Calculated formation energy and shear modulus of crystals that contain titanium

The table below lists the formation energy and shear modulus of 11 crystals that contain titanium, as they were calculated with r2SCAN in the unnamed plane-wave code. The column with the mean atomic mass did not come from the calculations but from the formulas.

| crystal | structure | formation energy (eV/atom) | mean atomic mass (u) | shear modulus (GPa) |
|---|---|---|---|---|
| Ba2HfTiO6 | Amm2 | -3.530 | 60 | 95.00 |
| CaTiO3 | cubic perovskite | -3.385 | 27 | 116.41 |
| Sr2Ti2O5 | P4/mmm | -3.181 | 39 | 84.83 |
| HfTiN2 | Pmmn | -1.816 | 64 | 155.61 |
| Ti2TaNbC4 | P4/mmm | -0.932 | 52 | 222.71 |
| Ti2AlGa | Pmmm | -0.496 | 48 | 81.25 |
| TiAl2Pt | P3m1 | -0.454 | 74 | 57.96 |
| TiAlCu | I4mm | -0.318 | 46 | 70.06 |
| Ti3Co4Rh | R-3m | -0.289 | 60 | 61.72 |
| TiMnCo4Sn2 | P4/nmm | -0.273 | 72 | 91.98 |
| Ti3Ag | Cu3Au type | 0.117 | 63 | 11.64 |

The highest shear modulus in the table was that of Ti2TaNbC4, 222.71 GPa, and the lowest was that of Ti3Ag, 11.64 GPa. In most cases, a crystal with a higher shear modulus than another had a lower formation energy. One exception was Ti2TaNbC4: its shear modulus was higher than that of Ba2HfTiO6 (222.71 GPa against 95.00 GPa), yet its formation energy, -0.932 eV/atom, was higher than the -3.530 eV/atom of Ba2HfTiO6. Such calculations left open whether all these crystals could be made. Some of them had never existed except on paper.